Using SIESTA 5.4.2 with PBE, the effective hole mass and effective electron mass were calculated for each of 9 crystals that contain lead, and the table records the results. The structures used here had first been relaxed with a different method, PBEsol.

```json
[
  {"crystal": "ZrHfPb2O6 (I4mm)", "hole mass (mₑ)": 0.586, "electron mass (mₑ)": 0.325},
  {"crystal": "LaTaPb2O6 (C2/m)", "hole mass (mₑ)": 0.838, "electron mass (mₑ)": 0.359},
  {"crystal": "Zr3PbO8 (Cmmm)", "hole mass (mₑ)": 1.871, "electron mass (mₑ)": 0.470},
  {"crystal": "CdPbSeS (R3m)", "hole mass (mₑ)": 0.552, "electron mass (mₑ)": 0.495},
  {"crystal": "Si5PbN8 (Pm)", "hole mass (mₑ)": 1.988, "electron mass (mₑ)": 0.623},
  {"crystal": "Ba2WPbO6 (I4/m)", "hole mass (mₑ)": 0.417, "electron mass (mₑ)": 0.648},
  {"crystal": "ZrTi2Pb3O9 (P4mm)", "hole mass (mₑ)": 0.509, "electron mass (mₑ)": 0.810},
  {"crystal": "BaHf2PbO6 (Pm)", "hole mass (mₑ)": 0.684, "electron mass (mₑ)": 0.819},
  {"crystal": "HfAl2PbO6 (I-42m)", "hole mass (mₑ)": 0.756, "electron mass (mₑ)": 0.985}
]
```

Knowing the effective hole mass of a crystal in this set did not tell us much about its effective electron mass. Of all entries, HfAl2PbO6 had the largest effective electron mass (0.985 mₑ) and ZrHfPb2O6 the smallest effective electron mass (0.325 mₑ).